Using CP2K at the optB88-vdW level, I obtained the minimum direct gap and surface energy for 11 films that contain oxygen, as tabulated below.

| crystal | crystal structure | film | minimum direct gap (eV) | surface energy (J/m²) |
|---|---|---|---|---|
| ZrTiO4(010) | P2_12_12 | 12.8 Å | 2.7 | 1.417 |
| ZnWO4(001) | P2/c | 7.4 Å | 2.9 | 1.347 |
| ZrO2(100) | P4_2/nmc | 3.6 Å | 3.6 | 1.200 |
| GeO2(0001) | P3_221 | 7.7 Å | 2.6 | 1.198 |
| LaCO(010) | C2/m | 5.9 Å | 2.9 | 1.099 |
| Li2O(010) | Pnma | 9.3 Å | 2.4 | 1.020 |
| HfSnO4(100) | Cmmm | 6.8 Å | 1.6 | 1.003 |
| CdO(110) | zinc blende | 5.5 Å | 0.8 | 0.955 |
| Ta2O5(110) | Cmmm | 11.1 Å | 2.8 | 0.870 |
| TiO2(100) | I4_1/amd | 7.6 Å | 2.8 | 0.814 |
| LiNbO3(0001) | R-3 | 18.9 Å | 3.8 | 0.529 |

LiNbO3(0001) shows the largest minimum direct gap in the table, 3.8 eV, while CdO(110) shows the smallest, 0.8 eV. I find no clear relation between the minimum direct gap and the surface energy in this set.